The 17 crystals that contain copper in the table were treated with r2SCAN in the unnamed code, and their longitudinal speed of sound, bulk modulus and mean nearest-neighbour distance are given as calculated.

| crystal | longitudinal speed of sound (km/s) | bulk modulus (GPa) | mean nearest-neighbour distance (Å) |
|---|---|---|---|
| InCuTeS (P1) | 4.007 | 57.8 | 2.428 |
| ScAlCu2O4 (P-3m1) | 7.111 | 163.6 | 1.883 |
| Cu3AgSO (R3m) | 3.559 | 60.8 | 1.953 |
| CuTe (zinc blende) | 3.390 | 62.3 | 2.529 |
| AlCu2Ru (P-3m1) | 5.798 | 179.0 | 2.583 |
| Ga2CuAgTeSe3 (P1) | 3.993 | 59.3 | 2.475 |
| CuBiO2 (R-3m) | 4.313 | 109.4 | 1.951 |
| Cu3Pd3Sn2 (P-6m2) | 4.451 | 142.5 | 2.697 |
| AlCuIr (P3m1) | 5.125 | 193.7 | 2.543 |
| InCuSeS (Pm) | 4.378 | 67.4 | 2.379 |
| InCuSe2 (I-42d) | 4.027 | 61.1 | 2.472 |
| AlCuAg (half-Heusler) | 4.076 | 96.3 | 2.540 |
| Cu2Se (Pn-3m) | 3.465 | 58.5 | 2.242 |
| AlCuAgIr (P3m1) | 4.721 | 162.1 | 2.569 |
| In2Cu2Te3S (C2) | 3.831 | 53.8 | 2.469 |
| In2Cu2Se3S (C2) | 4.198 | 64.1 | 2.395 |
| CuSe (zinc blende) | 3.993 | 77.8 | 2.356 |

Crystals with a higher longitudinal speed of sound tend to have a higher bulk modulus as well. The trend does not hold for InCuTeS relative to CuTe. The longitudinal speed of sound is higher for InCuTeS (4.007 km/s) than for CuTe (3.390 km/s), while the bulk modulus is lower for InCuTeS (57.8 GPa) than for CuTe (62.3 GPa).

The 5 crystals that contain aluminium have a mean bulk modulus of 158.9 GPa, the others one of 72.9 GPa. Although the longitudinal speed of sound is almost equal for the two crystals (4.451 km/s for Cu3Pd3Sn2, 4.378 km/s for InCuSeS), they differ clearly in bulk modulus (142.5 GPa against 67.4 GPa).